## Films that contain oxygen: maximum atomic spin moment and ionisation energy

This page collects calculated maximum atomic spin moment and ionisation energy for 6 films that contain oxygen. The calculations used HISS in the unnamed plane-wave code. All calculations start from structures relaxed with HSE06.

| crystal | crystal structure | film | max. spin moment of an atom (μB) | ionisation energy (eV) |
|---|---|---|---|---|
| MoO2(110) | fluorite | 8.7 Å | 1.473 | 5.6 |
| BaY2NiO5(100) | Immm | 7.5 Å | 1.731 | 5.2 |
| NiMoO4(110) | Cmcm | 4.7 Å | 1.748 | 9.2 |
| Co2As2O7(110) | C2/m | 5.0 Å | 2.694 | 8.8 |
| CoAs2O6(11-20) | P-31m | 9.6 Å | 2.750 | 9.3 |
| Ba2CuP2O8(001) | C2/m | 19.8 Å | 0.800 | 7.4 |

The ionisation energy tends to follow the maximum atomic spin moment. Higher values of one mostly come with higher values of the other. BaY2NiO5(100) breaks the pattern when set beside Ba2CuP2O8(001). Its maximum atomic spin moment is larger (1.731 μB against 0.800 μB). Its ionisation energy, however, is lower (5.2 eV against 7.4 eV). The maximum atomic spin moment of BaY2NiO5(100) (1.731 μB) is close to that of NiMoO4(110) (1.748 μB). The ionisation energy, however, is 5.2 eV for BaY2NiO5(100) and 9.2 eV for NiMoO4(110). The maximum atomic spin moment ranges from 0.800 μB for Ba2CuP2O8(001) to 2.750 μB for CoAs2O6(11-20).